# Computed energy above the bulk and band gap for sheets that contain platinum

The energy above the bulk and band gap of 8 sheets that contain platinum were computed with PBE+D3(BJ). GPAW 26.7.0 was used for all runs, and the table shows the results.

```
crystal             form  energy above the bulk (J/m²)  band gap (eV)
PdPtTe2Se2  single layer                         0.931           0.44
PtSe2           4 layers                         0.740           0.00
Pt4TeSe4S3  single layer                         0.719           0.27
Pt4SeS7         2 layers                         0.634           0.67
VPtTe2Se2   single layer                         0.625           0.00
TiPtTe3S    single layer                         0.578           0.00
PtSnSe3S        4 layers                         0.529           0.26
PtAsBr          2 layers                         0.473           0.56
```

The data give no clear trend between the band gap and the energy above the bulk.